Formation energy and mean nearest-neighbour distance for a set of crystals that contain selenium

The table below lists the formation energy and mean nearest-neighbour distance of 7 crystals that contain selenium, as calculated with PET-MAD-S 1.6+D3(BJ) in UPET.

```
crystal       structure  formation energy (eV/atom)  mean nearest-neighbour distance (Å)
Bi2Sb2Te3Se3         Pm                      -0.288                               2.9333
MoTeSe             C2/m                      -0.519                               2.5867
Ga4Te3Se          P-6m2                      -0.483                               2.5225
Sn2Se3S           P-3m1                      -0.467                               2.6697
W2TeSe3           P-6m2                      -0.468                               2.5654
Sb2TeSe2            R3m                      -0.249                               2.9013
GaInSeS              Cm                      -0.717                               2.4447
```

Crystals with a larger mean nearest-neighbour distance mostly have a higher formation energy as well. Bi2Sb2Te3Se3 and Sb2TeSe2 run against this tendency. Although Bi2Sb2Te3Se3 has the larger mean nearest-neighbour distance (2.9333 Å, compared with 2.9013 Å for Sb2TeSe2), its formation energy of -0.288 eV/atom is lower than the -0.249 eV/atom of Sb2TeSe2. Sb2TeSe2 is found to have the highest formation energy in the table (-0.249 eV/atom), while GaInSeS has the lowest (-0.717 eV/atom).